**Surface energy and minimum direct gap of films with (11-20) faces**

The calculations used PBEsol in VASP 6.6.1 and cover 8 films with (11-20) faces. For each, the table gives the surface energy and minimum direct gap.

```
crystal            crystal structure    film  surface energy (J/m²)  minimum direct gap (eV)
ZnSnN2(11-20)                   P3m1   5.1 Å                   1.37                      0.3
LaZnAgAs2(11-20)                P3m1   6.4 Å                   0.83                      0.5
ZnCd2HgO4(11-20)                P3m1   8.7 Å                   0.55                      0.6
Na4HgP2(11-20)                  R-3m   9.9 Å                   0.39                      0.9
AlInAsP(11-20)                   R3m  12.2 Å                   0.62                      1.3
SnPb4Se3S2(11-20)               R-3m   4.2 Å                   0.26                      1.4
NaBiS2(11-20)                   R-3m   8.0 Å                   0.45                      2.0
SrPbF4(11-20)                   R-3m   4.1 Å                   0.34                      5.3
```

A larger minimum direct gap generally goes with a lower surface energy, although not in every case. AlInAsP(11-20) and ZnCd2HgO4(11-20) run against this tendency. AlInAsP(11-20) has the larger minimum direct gap of the two (1.3 eV against 0.6 eV), yet its surface energy is higher (0.62 J/m² against 0.55 J/m²). A mean surface energy of 0.92 J/m² is found for the 3 crystals that contain zinc, while the other crystals average 0.41 J/m².